# Elastic constant C33, shear modulus, elastic constant C44 and transverse speed of sound of crystals of three elements

The following table gives calculated elastic constant C33, shear modulus, elastic constant C44 and transverse speed of sound for 7 crystals of three elements. The calculations used PET-OMat-S and were carried out in UPET.

| crystal | structure | C33 (GPa) | shear modulus (GPa) | C44 (GPa) | transverse speed of sound (km/s) |
|---|---|---|---|---|---|
| NbCo6W | P4/mmm | 333.67 | 122.6 | 159.52 | 3.33 |
| TaAl10W | P312 | 238.51 | 89.8 | 104.03 | 4.03 |
| LuIn3C3 | P6_3/mmc | 157.42 | 66.8 | 61.06 | 2.87 |
| CaBe3O4 | I-42m | 126.92 | 41.2 | 51.23 | 3.69 |
| In2Ni2Pd | P3m1 | 197.29 | 31.1 | 28.91 | 1.87 |
| AlInAs2 | P3m1 | 114.60 | 30.6 | 26.51 | 2.58 |
| NaLiCl2 | P4/mmm | 50.22 | 16.7 | 16.58 | 2.85 |

Elastic constant C44 and shear modulus put these crystals in the same order, with no exceptions.